### Computed densities of states near the Fermi level for crystals of three elements

We calculated the densities of states near the Fermi level of 13 crystals of three elements with LDA, using FLEUR MaX-R8.1, and collected the results in the table. The crystal structures were relaxed beforehand with another method, PBE. The mean atomic mass column needs no calculation of the crystal. The formula fixes it.

| crystal | mean atomic mass (u) | DOS within 0.2 eV of the Fermi level (states/eV per atom) |
|---|---|---|
| WMoSi4 (C2/m) | 65.36 | 0.09 |
| CaSbO3 (cubic perovskite) | 41.97 | 0.14 |
| PdPtGe (P-62m) | 124.71 | 0.24 |
| CdAg2Pb (Pmm2) | 133.84 | 0.32 |
| ZrTi3Si4 (Pm) | 43.40 | 0.32 |
| Ni3PdGe4 (Pm) | 71.63 | 0.33 |
| Zn6AlSb (R-3m) | 67.63 | 0.36 |
| Ag3SeS2 (P4/mmm) | 77.78 | 0.61 |
| AgAu3Pd4 (C2/m) | 140.56 | 0.63 |
| HfNbO4 (P-4m2) | 55.90 | 0.65 |
| SrCoO3 (cubic perovskite) | 38.91 | 0.69 |
| TiVSi2 (P2_1/m) | 38.74 | 0.70 |
| Co2AgRu (P3m1) | 81.70 | 1.00 |

The density of states near the Fermi level ranges from 0.09 states/eV per atom for WMoSi4 up to 1.00 states/eV per atom for Co2AgRu. Compare the density of states near the Fermi level and mean atomic mass columns: no clear pattern links them. Mean density of states near the Fermi level: 0.64 states/eV per atom for the 4 crystals that contain silver, 0.39 states/eV per atom for all others.